Band gap and mean nearest-neighbour distance for a set of crystals of space group Pmma that contain oxygen

The table below lists the band gap and mean nearest-neighbour distance of 17 crystals of space group Pmma that contain oxygen, calculated with r2SCAN in VASP. It cannot be concluded from such calculations that every one of these crystals can be synthesised. Some are known only as hypothetical structures.

| crystal | band gap (eV) | mean nearest-neighbour distance (Å) |
|---|---|---|
| TiNbO4 | 0.00 | 1.8939 |
| IrMoO5 | 0.00 | 1.9039 |
| InCu3O2 | 0.00 | 1.9364 |
| LaGeNO2 | 0.00 | 2.0543 |
| NbWCO | 0.00 | 2.1144 |
| Pb2SO | 0.00 | 2.6913 |
| InAg3O2 | 0.00 | 2.1226 |
| HfWO5 | 0.49 | 1.9147 |
| YZrNO2 | 1.31 | 2.0982 |
| LuZrNO2 | 1.44 | 2.0838 |
| LuHfNO2 | 1.49 | 2.0715 |
| LaHfNO2 | 1.70 | 2.1491 |
| Sr2SO | 1.77 | 2.7240 |
| BaSrTi2O6 | 2.20 | 2.1305 |
| TiSiO4 | 3.80 | 1.6753 |
| ZrSiO4 | 4.64 | 1.7226 |
| HfSiO4 | 4.81 | 1.7144 |

A steady increase in band gap is seen when one element is replaced by the next one down its group: TiSiO4 3.80 eV, ZrSiO4 4.64 eV, HfSiO4 4.81 eV. In this set of crystals, band gap and mean nearest-neighbour distance do not appear to be related in any clear way.